The table lists the mean nearest-neighbour distance, surface energy and band gap of 11 films with (11-20) faces, calculated with PBE in GPAW.

```
crystal             crystal structure   film  mean nearest-neighbour distance (Å)  surface energy (J/m²)  band gap (eV)
NaAuTe(11-20)                P6_3/mmc  7.1 Å                                2.789                  0.200          1.427
Ge2SnPb(11-20)                    R3m  6.7 Å                                2.747                  0.537          0.000
NaBiS2(11-20)                    R-3m  4.1 Å                                2.589                  0.235          2.276
FePd(11-20)                      R-3m  5.4 Å                                2.523                  1.637          0.000
Al3Ga2SbAs4(11-20)                R3m  4.1 Å                                2.453                  0.463          1.695
ScAl2P3(11-20)                  P-6m2  7.3 Å                                2.431                  0.861          0.000
Li2ICl(11-20)                    R-3m  4.0 Å                                2.415                  0.065          4.384
GaBSb2(11-20)                     R3m  8.1 Å                                2.368                  0.384          0.312
Cs2PdC2(11-20)                  P-3m1  5.8 Å                                2.162                  0.138          0.807
TiNbC(11-20)                     P3m1  6.2 Å                                2.071                  2.765          0.000
SiGe4C3(11-20)                   P3m1  6.7 Å                                1.943                  0.738          0.000
```

Crystals with a higher surface energy mostly have a smaller band gap. An exception: NaBiS2(11-20), with a higher surface energy than Cs2PdC2(11-20) (0.235 J/m² against 0.138 J/m²), has a band gap of 2.276 eV, which is larger than the 0.807 eV of Cs2PdC2(11-20).